**Point defects in crystals that contain chlorine: substitution energy and gap between filled and empty levels**

For 10 point defects in crystals that contain chlorine, I give the substitution energy and gap between filled and empty levels below. These are calculated values, obtained with r2SCAN as implemented in VASP 6.6.1.

\begin{tabular}{lrrrr}
\hline
crystal & crystal structure & defect & substitution energy (eV) & gap between filled and empty levels (eV) \\
\hline
CsCl & rock salt & S-doped, cell of 32 atoms & 3.7 & 0.000 \\
CoH4Cl2O2 & C2/m & Fe-doped, cell of 36 atoms & -0.2 & 0.325 \\
K3I2Cl & P-3m1 & S-doped, cell of 24 atoms & 2.8 & 0.000 \\
Li6BrClO2 & P4/mmm & Mn-doped, cell of 30 atoms & 2.9 & 1.002 \\
CaClF & P6\_3/mmc & La-doped, cell of 24 atoms & 1.6 & 0.000 \\
Cu3TeS3Cl & R3m & Se-doped, cell of 32 atoms & 1.7 & 0.000 \\
Li3ClO & Pm-3m & F-doped, cell of 40 atoms & 2.4 & 0.000 \\
GaTeCl & – & Sn-doped, sheet, cell of 36 atoms & 1.4 & 0.603 \\
Cs2LiYCl6 & Fm-3m & Tl-doped, cell of 40 atoms & 2.5 & 5.471 \\
CdCl2 & – & Br-doped, sheet, cell of 36 atoms & 0.3 & 4.554 \\
\hline
\end{tabular}

The highest substitution energy in the table belongs to S-doped CsCl, at 3.7 eV, and the lowest to Fe-doped CoH4Cl2O2, at -0.2 eV. There is no evident trend connecting the gap between filled and empty levels with the substitution energy in these data.

Defect energies are for neutral defects, with atoms exchanged with the pure elements.